Boron-doped crystals: distance to the site's neighbours and substitution energy

The table below lists the distance to the site's neighbours and substitution energy of 19 boron-doped crystals, all calculated with PET-OMat-S+D3(BJ) in UPET.

```
crystal    crystal structure                            defect  mean distance to neighbours (Å)  substitution energy (eV)
ZnSnP2                 I-42d         B-doped, cell of 40 atoms                            2.030                     0.730
Si5SnC6                   Cm         B-doped, cell of 24 atoms                            1.985                     1.541
Si4SnC5                 P3m1         B-doped, cell of 30 atoms                            1.961                     1.501
MgCu2SiS4             Pmn2_1         B-doped, cell of 32 atoms                            1.935                     0.898
Mg2ZnCdO4               Pmm2         B-doped, cell of 32 atoms                            1.891                     0.277
Si3Ge3N8                  R3         B-doped, cell of 28 atoms                            1.620                     2.601
SiGe5N8                   Pm         B-doped, cell of 28 atoms                            1.608                     0.108
Si3N4                   P31c         B-doped, cell of 28 atoms                            1.601                     2.153
GeC7                   P-43m         B-doped, cell of 64 atoms                            1.600                    -4.211
Si2N2O                Cmc2_1         B-doped, cell of 30 atoms                            1.560                     2.044
ZrHfSi2O8                I-4         B-doped, cell of 24 atoms                            1.517                     4.082
Li2SiO3               Cmc2_1         B-doped, cell of 36 atoms                            1.492                     3.312
C                          –  B-doped, sheet, cell of 32 atoms                            1.490                     0.951
GeO2                  P3_121         B-doped, cell of 27 atoms                            1.487                     0.512
Si2GeO6                   C2         B-doped, cell of 36 atoms                            1.483                     3.549
ZnSi2SnO7                 C2         B-doped, cell of 33 atoms                            1.482                     3.726
SiO2                      C2         B-doped, cell of 24 atoms                            1.473                     3.805
ZnGeO3                   R-3         B-doped, cell of 40 atoms                            1.417                     0.141
Na2CO3                  C2/m         B-doped, cell of 48 atoms                            1.373                    -0.912
```

This set of crystals reveals no clear connection between the substitution energy and the distance to the site's neighbours. The mean substitution energy reaches 2.443 eV in the 12 crystals that contain silicon and -0.359 eV in the remaining crystals.